A comparison of shear modulus and bulk modulus across crystals that contain niobium

Using PET-OMAD-S in UPET, I worked out the shear modulus and bulk modulus for 19 crystals that contain niobium, and these calculated values make up the table below.

| crystal | structure | shear modulus (GPa) | bulk modulus (GPa) |
|---|---|---|---|
| NbCu3Se4 | I-42m | 15 | 75 |
| NaNbO3 | R-3 | 38 | 79 |
| ZrHfNb2W2 | Pmma | 45 | 171 |
| Nb2PNO | P2/m | 47 | 149 |
| NbW3Si4 | Pmm2 | 57 | 195 |
| Ta3Nb3GaPt | R-3 | 76 | 184 |
| Nb3Sb | Pm-3n | 83 | 166 |
| NbAl3 | I4/mmm | 85 | 115 |
| Ti2NbRu3 | Cmmm | 85 | 218 |
| TaNbAsP | Imm2 | 92 | 180 |
| TaNb2VAs2P2 | Pmn2_1 | 94 | 171 |
| Ta2Nb4AsP5 | Imm2 | 95 | 181 |
| TiTa2NbSi8 | C222 | 119 | 163 |
| TiTaNbCN2 | P1 | 133 | 251 |
| TiNb2CN2 | P3m1 | 140 | 280 |
| Nb5CN4 | R-3m | 140 | 295 |
| Nb4CN3 | P4/mmm | 150 | 305 |
| Ta2NbCN2 | Pm | 159 | 283 |
| TaNb4CN4 | P-6m2 | 179 | 293 |

On the whole, crystals with a higher bulk modulus also have a higher shear modulus, although the pattern is not perfect. NbW3Si4 goes against this. Its bulk modulus is higher than that of TiTa2NbSi8 (195 GPa against 163 GPa), yet its shear modulus is lower (57 GPa against 119 GPa). This type of calculation does not establish that every crystal listed can be made. Some of them exist only on paper.